The following table gives calculated Poisson's ratio and density for 8 crystals that contain zinc. The calculations used Stillinger-Weber as implemented in LAMMPS 22 Jul 2025. Mean atomic masses in the table follow from the formulas and are not outputs of the calculations.

| crystal | structure | Poisson's ratio | density (g/cm³) | mean atomic mass (u) |
|---|---|---|---|---|
| ZnCd5SeS5 | Cm | 0.24 | 4.91 | 72.2 |
| ZnCdSeS | P3m1 | 0.28 | 5.08 | 72.2 |
| Zn2Cd2TeSe2S | P2 | 0.29 | 5.40 | 84.1 |
| Zn2Cd2TeSe3 | R3m | 0.30 | 5.66 | 90.0 |
| Zn4CdSeS4 | Cm | 0.32 | 4.50 | 58.1 |
| ZnHgTeSe | P3m1 | 0.33 | 7.08 | 118.1 |
| ZnHgSeS | Pmm2 | 0.33 | 6.54 | 94.3 |
| Zn3HgTe3Se | Cm | 0.33 | 6.33 | 107.3 |

Averaged over the 5 crystals that contain cadmium, the Poisson's ratio is 0.29, compared with 0.33 for the remaining entries. On the whole, the Poisson's ratio increases with the density, though the trend admits exceptions. Take ZnCdSeS and Zn4CdSeS4. The density of ZnCdSeS is higher, 5.08 g/cm³ against 4.50 g/cm³, but its Poisson's ratio, 0.28, is lower than that of Zn4CdSeS4, 0.32.